The elastic constant C11 and volume per atom shown for these 6 crystals that contain barium come from HSE06 calculations run in the unnamed code. The mean atomic mass is not a calculated result but follows from the formula.

```
crystal           structure  C11 (GPa)  mean atomic mass (u)  volume per atom (Å³)
BaS               rock salt         96                    85                  32.9
BaGeO3     cubic perovskite        286                    52                  11.9
BaTiO3                  R3m        256                    47                  12.9
BaTiO3     cubic perovskite        321                    47                  12.6
BaSiO3     cubic perovskite        299                    43                  10.8
BaSrTi2O6               R3m        282                    42                  12.4
```

- The elastic constant C11 ranges from 96 GPa for BaS to 321 GPa for BaTiO3 (cubic perovskite).
- Crystals with a higher elastic constant C11 tend to have a smaller volume per atom, though not in every case.
- BaTiO3 (cubic perovskite) runs against this: its elastic constant C11 is higher than that of BaGeO3 (321 GPa against 286 GPa), yet its volume per atom is larger (12.6 Å³ against 11.9 Å³).